How crystals that contain cadmium compare in mean nearest-neighbour distance and density

For 20 crystals that contain cadmium, we calculate the mean nearest-neighbour distance and density with PET-OMat-S, running the calculations in UPET, and collect the results in the table below. The formula alone fixes the mean atomic mass, so this column is not a computed result.

```
crystal	structure	mean atomic mass (u)	mean nearest-neighbour distance (Å)	density (g/cm³)
Cd2Sn4Se3S3	P2/m	86.1	2.88	5.7
Cd2Ge2Bi3P	C2	128.5	2.60	6.6
MgZnCd2Te3S	P1	91.2	2.57	4.9
Mg3Cd2O5	I-4m2	37.8	2.07	4.5
HfCdSi2O7	C2	41.7	1.73	5.5
CdHF	half-Heusler	44.1	2.33	5.6
ZnCdSeS	Cm	72.2	2.45	4.8
MnZn2Cd3O6	Cm	51.6	2.07	5.8
Cd2HgTe3	Imm2	134.7	2.87	6.1
CdSnAsP	I2_12_12_1	84.3	2.60	5.0
Mg3CdO4	Cm	31.2	2.02	3.9
Cd4Ni3	C2/m	89.4	2.54	8.4
AlGaCdTe2S2	C2	75.5	2.45	4.4
Zn6Cd2Se3S5	P3m1	63.4	2.42	4.6
Cd2Pb2SeS3	P3m1	101.8	2.69	5.3
MgCdSnS3	P3m1	58.6	2.73	4.6
Zn3CdSeS3	P3m1	60.5	2.39	4.5
CdNi2Cu2Ge	P-6m2	71.6	2.48	8.9
MgCd2O3	P-3m1	49.5	2.28	6.7
Mg2Cd4Se3S3	P3m1	69.3	2.56	4.3
```

Where the mean nearest-neighbour distance is larger, the mean atomic mass tends to be higher too. With a mean nearest-neighbour distance of 2.73 Å, MgCdSnS3 outranks Cd4Ni3 at 2.54 Å. Its mean atomic mass, however, comes out lower: 58.6 u for MgCdSnS3 against 89.4 u for Cd4Ni3. Compare Cd2Sn4Se3S3 with Cd2Ge2Bi3P and the rule fails again. The mean nearest-neighbour distance is larger for Cd2Sn4Se3S3, 2.88 Å rather than 2.60 Å. The mean atomic mass, however, is lower for Cd2Sn4Se3S3: 86.1 u, where Cd2Ge2Bi3P has 128.5 u. No crystal here has a mean nearest-neighbour distance above that of Cd2Sn4Se3S3, 2.88 Å, and none falls below that of HfCdSi2O7, 1.73 Å.